### The band gaps of crystals that contain oxygen

Here the calculated band gaps are shown for 12 crystals that contain oxygen. The values come from PBE calculations carried out in VASP. Before these calculations, the structures had been relaxed with a different method, PBEsol. The mean atomic mass is taken from the formula of each crystal and does not come from the calculations.

| crystal | band gap (eV) | mean atomic mass (u) |
|---|---|---|
| Al2CO (P-6m2) | 1.9 | 20.49 |
| LiVCuO4 (Imma) | 0.2 | 26.49 |
| Ca2VFeO6 (P4/mmm) | 0.0 | 28.29 |
| TiRuO4 (I4_1md) | 0.0 | 35.49 |
| YScO3 (R3c) | 4.6 | 36.37 |
| TaVO5 (Cm) | 1.7 | 44.56 |
| SnO2 (P6_222) | 2.0 | 50.24 |
| BaZr3O6 (P4/mmm) | 0.0 | 50.70 |
| BaZr2SnO6 (P4/mmm) | 3.1 | 53.45 |
| Ba2TaAlO6 (P4/mmm) | 0.9 | 57.86 |
| La2AlBiO6 (P4/mmm) | 0.0 | 60.98 |
| SrTaNO2 (Ama2) | 1.2 | 62.91 |

In this table, the band gap and the mean atomic mass show no clear relation to each other.